The table lists density, Debye temperature and volume per atom for 15 crystals of space group Cmmm, calculated with SevenNet-0 in SevenNet 0.13.0.

| crystal | density (g/cm³) | elastic Debye temperature (K) | volume per atom (Å³) |
|---|---|---|---|
| Sr2I2O | 4.68 | 161.4 | 31.6 |
| YbPd3Pt2 | 13.38 | 241.0 | 18.3 |
| MnCo2Pt5 | 16.48 | 238.9 | 14.5 |
| V5Au | 8.76 | 261.5 | 14.3 |
| Fe2Ni2Pt3Rh | 14.34 | 317.4 | 13.3 |
| MnFe2Ni2Pt3 | 14.02 | 252.3 | 12.9 |
| Zn2CdCo6Si3 | 7.83 | 386.5 | 12.0 |
| MgTa2O6 | 7.55 | 476.8 | 11.8 |
| La3TiAl2O9 | 6.35 | 507.4 | 11.5 |
| Ta2IrRuO8 | 9.44 | 386.5 | 11.5 |
| ThWB4 | 11.10 | 377.9 | 11.4 |
| Nb4CN3 | 7.90 | 463.2 | 11.2 |
| HfGe2SnO8 | 7.07 | 569.7 | 11.2 |
| ThVB4 | 8.25 | 473.5 | 10.9 |
| SiGe2SnO8 | 5.82 | 682.5 | 10.0 |

The Debye temperature is highest for SiGe2SnO8, at 682.5 K, and lowest for Sr2I2O, at 161.4 K. As Debye temperature rises, volume per atom mostly falls.

MgTa2O6 and ThWB4 break the pattern. The Debye temperature of MgTa2O6 is higher (476.8 K against 377.9 K), but its volume per atom is larger (11.8 Å³ against 11.4 Å³). The 4 crystals that contain platinum have a mean Debye temperature of 262.4 K. The others average 431.5 K.